**Computed formation energy and lattice parameter b of crystals of space group P1 that contain sulfur**

In the following table you will find 9 crystals of space group P1 that contain sulfur together with their formation energy and lattice parameter b. All of these numbers were calculated with HSE06 in VASP 6.6.1.

| crystal | formation energy (eV/atom) | b (Å) |
|---|---|---|
| ZnCu2GeS4 | -0.564 | 6.519 |
| BeAg2SiS4 | -0.611 | 6.257 |
| CdCu2GeS4 | -0.507 | 6.618 |
| GaIn3S6 | -0.669 | 6.899 |
| Al3GaTe2Se2S2 | -0.864 | 7.215 |
| Ga3InS6 | -0.736 | 6.629 |
| Pt8SeS7 | -0.570 | 6.483 |
| AlGa3Te2Se2S2 | -0.728 | 7.224 |
| Cu4SiGeS6 | -0.498 | 6.359 |

Of all the crystals here, Cu4SiGeS6 has the highest formation energy (-0.498 eV/atom), while Al3GaTe2Se2S2 has the lowest (-0.864 eV/atom). A larger lattice parameter b usually goes with a lower formation energy here. CdCu2GeS4 and BeAg2SiS4 go against this: with 6.618 Å against 6.257 Å, CdCu2GeS4 has the larger lattice parameter b, while its formation energy (-0.507 eV/atom) is higher than that of BeAg2SiS4 (-0.611 eV/atom). A similar lattice parameter b does not guarantee a similar formation energy. CdCu2GeS4 has 6.618 Å and Ga3InS6 has 6.629 Å, but their formation energies are -0.507 eV/atom and -0.736 eV/atom. The mean formation energy is -0.749 eV/atom for the 4 crystals that contain gallium and -0.550 eV/atom for all other crystals here.